# Table of density of states near the Fermi level and work function for films that contain tungsten

Here is what I got for 8 films that contain tungsten. The table lists their density of states near the Fermi level and work function, all calculated with vdW-DF2 in SIESTA 5.4.2. The structures were relaxed beforehand with PBEsol, not with the method used for these values.

| crystal | crystal structure | film | DOS within 0.2 eV of the Fermi level (states/eV per atom) | work function (eV) |
|---|---|---|---|---|
| WMoO5(010) | Amm2 | 5.6 Å | 0.3 | 3.823 |
| W2Mo7(111) | – | 8 Å, W at the surface | 0.7 | 3.938 |
| Nb4WO5(110) | – | 10 Å, W at the surface | 0.6 | 4.106 |
| WMo2(010) | C2/m | 4.4 Å | 1.0 | 4.215 |
| TaWN2(11-20) | P3m1 | 9.1 Å | 0.4 | 4.216 |
| TiWSi4(110) | F222 | 8.1 Å | 0.5 | 4.276 |
| W3Mo2(010) | Fmmm | 4.5 Å | 0.9 | 4.357 |
| WP2(100) | C2/m | 7.4 Å | 0.5 | 4.702 |

The work function ranges from 3.823 eV for WMoO5(010) up to 4.702 eV for WP2(100). In this set, the density of states near the Fermi level and the work function don't seem to be connected in any obvious way. Averaged over the 4 crystals that contain molybdenum, the work function is 4.083 eV. For the rest it is 4.325 eV.